This table covers 9 films with (10-10) faces. For each, it gives the density of states near the Fermi level, work function and surface energy. We calculated them with PBEsol in GPAW.

```
crystal       crystal structure    film  DOS within 0.2 eV of the Fermi level (states/eV per atom)  work function (eV)  surface energy (J/m²)
Mg5Pb(10-10)              P-62m  19.3 Å                                                        0.5               3.491                  0.823
RuRe(10-10)                R-3m   4.7 Å                                                        0.9               4.867                  3.252
Cu5W(10-10)              P6_322   7.7 Å                                                        0.8               4.255                  2.350
WMo2(10-10)           CdI2 type   3.8 Å                                                        1.1               4.172                  3.323
Ru2B3(10-10)           P6_3/mmc   7.5 Å                                                        0.4               5.128                  2.894
CoTe(10-10)           NiAs type   6.7 Å                                                        0.9               4.667                  0.680
CuPt(10-10)                R-3m   5.4 Å                                                        0.8               5.186                  2.139
TaVC2(10-10)               R-3m   4.4 Å                                                        0.7               4.118                  3.918
Y2In(10-10)            P6_3/mmc  13.8 Å                                                        1.0               3.563                  1.196
```

In this table, the surface energy of TaVC2(10-10) is the highest, at 3.918 J/m². That of CoTe(10-10) is the lowest, at 0.680 J/m². Knowing the surface energy of a crystal here says little about its work function.